For 10 point defects in crystals that contain oxygen, the table gives the maximum gap near the Fermi level and change in volume per atom as calculated with r2SCAN in VASP 6.6.1.

```
crystal    crystal structure                      defect  max. gap near the Fermi level (eV)  change in volume (%)
CaZn3O4                 Amm2                       25% N                                 0.4                  2.84
WO3                   P4/nmm  Mg-doped, cell of 32 atoms                                 1.6                  1.01
AgReO4                I4_1/a  Mo-doped, cell of 24 atoms                                 2.0                 −3.24
SnSiO4                    Pc                     6.25% N                                 2.0                  0.69
SrTiO3      cubic perovskite  Nb-doped, cell of 40 atoms                                 2.3                  1.31
BaSrTi2O6               Pmm2  Hf-doped, cell of 40 atoms                                 2.6                  1.84
AlGa2InO6                 R3  Si-doped, cell of 40 atoms                                 3.2                  0.12
Ta2O5                   Pbam                     12.5% W                                 3.2                 −0.26
ZrO2                  rutile  Cl-doped, cell of 24 atoms                                 3.9                  3.84
Sc2Si2O7                C2/m   Y-doped, cell of 33 atoms                                 5.1                  1.48
```

Cl-doped ZrO2 has the largest change in volume per atom in the table (3.84 %), and Mo-doped AgReO4 has the smallest change in volume per atom (−3.24 %). Knowing the change in volume per atom of a crystal here says little about its maximum gap near the Fermi level.